### Calculated band gap and density for crystals that contain yttrium

Each row of the table is one of 10 crystals that contain yttrium. The columns hold band gap and density, and these were computed in VASP 6.6.1 with r2SCAN. Not every crystal in this list is known to be makeable. Calculations like these do not settle that question, and some of the crystals exist only on paper.

| crystal | band gap (eV) | density (g/cm³) |
|---|---|---|
| YAuGe (P6_3mc) | 0.000 | 9.5 |
| YRh (CsCl type) | 0.000 | 8.0 |
| YRh2Si2 (I4/mmm) | 0.000 | 7.2 |
| YAlGa2N4 (I-4m2) | 0.908 | 6.0 |
| Y3AlN (Pm-3m) | 0.000 | 4.7 |
| LiYSeO (P3m1) | 1.812 | 4.2 |
| YScV2Si4S4 (I4mm) | 0.000 | 4.1 |
| NaLiY2S4 (Cm) | 2.153 | 3.3 |
| YScC3N6 (Cm) | 2.368 | 3.2 |
| Na3YF6 (Fm-3m) | 6.141 | 2.8 |

On the whole, a larger band gap goes with a lower density in this table. A few crystals may not follow this. YAlGa2N4 and YScV2Si4S4 go against this tendency. YAlGa2N4 has the larger band gap of the two (0.908 eV and 0.000 eV), but its density of 6.0 g/cm³ is higher than that of YScV2Si4S4, which is 4.1 g/cm³.